# How crystals of space group Pmn2_1 compare: density, minimum direct gap and volume per atom

Here are 12 crystals of space group Pmn2_1 with their density, minimum direct gap and volume per atom. None of these numbers were measured. They come from PBE calculations run in the unnamed code. Unlike the other values, the mean atomic mass is fixed by the formula alone.

```json
[
  {"crystal": "CaSO4", "density (g/cm³)": 2.739, "minimum direct gap (eV)": 5.95, "volume per atom (Å³)": 13.8, "mean atomic mass (u)": 22.7},
  {"crystal": "ZnSiO3", "density (g/cm³)": 3.311, "minimum direct gap (eV)": 2.64, "volume per atom (Å³)": 14.2, "mean atomic mass (u)": 28.3},
  {"crystal": "InHO2", "density (g/cm³)": 5.889, "minimum direct gap (eV)": 1.75, "volume per atom (Å³)": 10.4, "mean atomic mass (u)": 37.0},
  {"crystal": "CdSiO3", "density (g/cm³)": 3.841, "minimum direct gap (eV)": 1.78, "volume per atom (Å³)": 16.3, "mean atomic mass (u)": 37.7},
  {"crystal": "GaAlP2", "density (g/cm³)": 3.154, "minimum direct gap (eV)": 1.65, "volume per atom (Å³)": 20.9, "mean atomic mass (u)": 39.7},
  {"crystal": "AlBAs2", "density (g/cm³)": 4.255, "minimum direct gap (eV)": 0.51, "volume per atom (Å³)": 18.3, "mean atomic mass (u)": 46.9},
  {"crystal": "MgAg2SiS4", "density (g/cm³)": 3.722, "minimum direct gap (eV)": 1.58, "volume per atom (Å³)": 22.1, "mean atomic mass (u)": 49.5},
  {"crystal": "LuHO2", "density (g/cm³)": 7.733, "minimum direct gap (eV)": 4.38, "volume per atom (Å³)": 11.2, "mean atomic mass (u)": 52.0},
  {"crystal": "ZrHfO4", "density (g/cm³)": 7.125, "minimum direct gap (eV)": 3.75, "volume per atom (Å³)": 13.0, "mean atomic mass (u)": 55.6},
  {"crystal": "GaInP2", "density (g/cm³)": 4.351, "minimum direct gap (eV)": 0.81, "volume per atom (Å³)": 23.5, "mean atomic mass (u)": 61.6},
  {"crystal": "HfWO5", "density (g/cm³)": 7.196, "minimum direct gap (eV)": 1.14, "volume per atom (Å³)": 14.6, "mean atomic mass (u)": 63.2},
  {"crystal": "AlInAs2", "density (g/cm³)": 4.605, "minimum direct gap (eV)": 0.45, "volume per atom (Å³)": 26.3, "mean atomic mass (u)": 72.9}
]
```

There is a clear trend. A larger volume per atom tends to come with a smaller minimum direct gap. A few crystals may break it. The tendency does not hold for CaSO4 and InHO2. With 13.8 Å³ against 10.4 Å³, CaSO4 has the larger volume per atom, but with 5.95 eV against 1.75 eV, its minimum direct gap is larger. At the top for volume per atom stands AlInAs2, with 26.3 Å³. At the bottom stands InHO2, with 10.4 Å³.

The volumes here come from PBE, which usually makes them slightly larger than measured. The densities are therefore slightly too low.